The table below has 8 crystals of space group P-3m1 that contain oxygen in it. The columns are volume per atom, maximum atomic spin moment and band gap. None of it is measured. It all comes from r2SCAN runs in the unnamed code. Keep this in mind: some of these crystals exist only on paper. Calculations of this kind do not show which ones can be made.

```
crystal     volume per atom (Å³)  max. spin moment of an atom (μB)  band gap (eV)
Ba2SrV3O9                 11.908                               0.9           0.00
CrAg2O2                   13.023                               2.4           0.00
Ba2SrFe3O9                11.903                               3.4           0.00
Zn2NiO3                    9.499                               1.6           1.62
BaSr2Fe3O9                11.570                               3.4           0.00
Ba3ZrRu2O9                13.460                               1.1           0.00
CdCu2SnO4                 14.407                               0.2           0.00
HfCdCu2O4                 14.042                               0.0           0.00
```

Now compare the maximum atomic spin moment with the volume per atom. A larger maximum atomic spin moment mostly comes with a smaller volume per atom. The trend isn't perfect. Compare Ba2SrFe3O9 with Zn2NiO3. Maximum atomic spin moment: 3.4 μB and 1.6 μB. Volume per atom: 11.903 Å³ and 9.499 Å³. So Ba2SrFe3O9 has the larger maximum atomic spin moment, but its volume per atom is larger. For the volume per atom, the two ends are CdCu2SnO4 at 14.407 Å³ and Zn2NiO3 at 9.499 Å³.